These 8 crystals that contain oxygen are listed with their band gap, formation energy and volume per atom, which we calculated with PBEsol in the unnamed plane-wave code. The mean atomic mass is not a calculated result. It follows directly from the formula.

```
crystal     structure  mean atomic mass (u)  band gap (eV)  formation energy (eV/atom)  volume per atom (Å³)
Cd2GeSnO6          R3                    51            0.9                     −1.4531                 11.35
La3NbO7          Pnma                    57            3.0                     −3.3619                 14.79
LaHfNO2          Pmma                    73            1.3                     −2.7687                 13.90
SiO2           P6_322                    20            5.5                     −2.8494                 15.89
InFeO3            R32                    44            0.8                     −1.3197                 11.45
Mg3In2O5F2     I4/mmm                    35            0.2                     −1.9566                 13.12
SiGeSnCO8        Imm2                    30            2.1                     −1.5787                 11.78
SrMgO2           Cmcm                    36            3.6                     −2.6753                 13.79
```

As the volume per atom goes up, the formation energy mostly goes down. SiO2 breaks this: its volume per atom is larger than that of La3NbO7, 15.89 Å³ against 14.79 Å³, yet its formation energy is higher, −2.8494 eV/atom against −3.3619 eV/atom. The largest volume per atom belongs to SiO2, at 15.89 Å³, and the smallest volume per atom to Cd2GeSnO6, at 11.35 Å³.